The following table holds the elastic constant C11, longitudinal speed of sound, elastic constant C13 and Young's modulus of 20 crystals of space group P-3m1. The values come from calculations in UPET with PET-OMat-S. These results do not establish that all listed crystals can be made, and some of them are known only on paper.

\begin{tabular}{lrrrr}
\hline
crystal & C11 (GPa) & longitudinal speed of sound (km/s) & C13 (GPa) & Young's modulus (GPa) \\
\hline
TaNb2C3 & 502.54 & 7.242 & 207 & 417 \\
W3Mo5N8 & 606.63 & 7.377 & 207 & 518 \\
HfRu2N3 & 542.97 & 6.555 & 183 & 375 \\
Ta2Nb & 218.06 & 3.995 & 158 & 86 \\
ZrNbC2 & 458.07 & 8.112 & 150 & 404 \\
FeMo2 & 317.39 & 5.543 & 143 & 173 \\
NbAlWC & 303.98 & 5.851 & 141 & 256 \\
AlMoN2 & 528.91 & 9.076 & 140 & 485 \\
Co2RuSi6 & 212.16 & 6.529 & 132 & 142 \\
Pd3Ir & 314.03 & 4.426 & 129 & 166 \\
Ti4Cr2CN & 215.53 & 6.344 & 123 & 67 \\
TiWSe2 & 210.82 & 5.149 & 123 & 206 \\
AlCo2Ge2 & 212.30 & 5.698 & 93 & 171 \\
Ga2InN3 & 352.12 & 6.606 & 80 & 267 \\
YInN2 & 296.35 & 6.346 & 79 & 233 \\
La2O3 & 196.74 & 4.979 & 79 & 98 \\
MnZnS2 & 119.15 & 4.684 & 46 & 43 \\
MgSn2Se2S & 85.17 & 4.223 & 45 & 67 \\
Nb2BiAsS4 & 144.79 & 4.694 & 44 & 81 \\
Rb3BrCl2 & 25.07 & 2.714 & 13 & 18 \\
\hline
\end{tabular}

Crystals with a higher Young's modulus tend to have a higher elastic constant C11. TiWSe2 and Ta2Nb depart from this tendency. The Young's modulus of TiWSe2 is higher (206 GPa against 86 GPa), but its elastic constant C11 is lower (210.82 GPa against 218.06 GPa).

The comparison of La2O3 with Ti4Cr2CN gives a further exception. Although the Young's modulus of La2O3 is higher (98 GPa against 67 GPa), its elastic constant C11 is lower than that of Ti4Cr2CN (196.74 GPa against 215.53 GPa). A mean elastic constant C11 of 484.31 GPa is found for the 3 crystals that contain molybdenum, compared with 259.40 GPa for the rest. Of all entries, W3Mo5N8 has the highest elastic constant C11 (606.63 GPa) and Rb3BrCl2 the lowest elastic constant C11 (25.07 GPa).